Calculated volume per atom, density of states near the Fermi level and formation energy for crystals of space group C2/m that contain copper

I ran PBEsol calculations in VASP for 10 crystals of space group C2/m that contain copper. The table gives their volume per atom, density of states near the Fermi level and formation energy. Unlike the other columns, the mean atomic mass is fixed by the formula.

| crystal | volume per atom (Å³) | DOS within 0.2 eV of the Fermi level (states/eV per atom) | mean atomic mass (u) | formation energy (eV/atom) |
|---|---|---|---|---|
| Al3Cu | 14.8 | 0.3 | 36.12 | -0.0524 |
| Al3Cu4 | 12.8 | 0.3 | 47.88 | -0.1590 |
| V2Co3Cu3 | 11.1 | 0.6 | 58.67 | -0.0271 |
| Ni2CuRu2 | 11.9 | 1.2 | 76.61 | 0.1391 |
| Cu5Pt | 12.1 | 0.3 | 85.47 | -0.0658 |
| Cu2AgSn2 | 17.7 | 0.3 | 94.48 | 0.0613 |
| Cu3SbTe4 | 22.9 | 0.4 | 102.85 | 0.0159 |
| TaCu | 14.9 | 0.8 | 122.25 | 0.2556 |
| CoCuAu2 | 14.3 | 1.0 | 129.10 | 0.2163 |
| CuAu3Sn4 | 21.4 | 0.3 | 141.16 | -0.1825 |

Crystals with a higher formation energy mostly have a higher density of states near the Fermi level as well. It is a tendency, not a strict rule. Against this, Cu2AgSn2 has a higher formation energy than V2Co3Cu3 (0.0613 eV/atom against -0.0271 eV/atom). Its density of states near the Fermi level, 0.3 states/eV per atom, is lower than that of V2Co3Cu3, 0.6 states/eV per atom.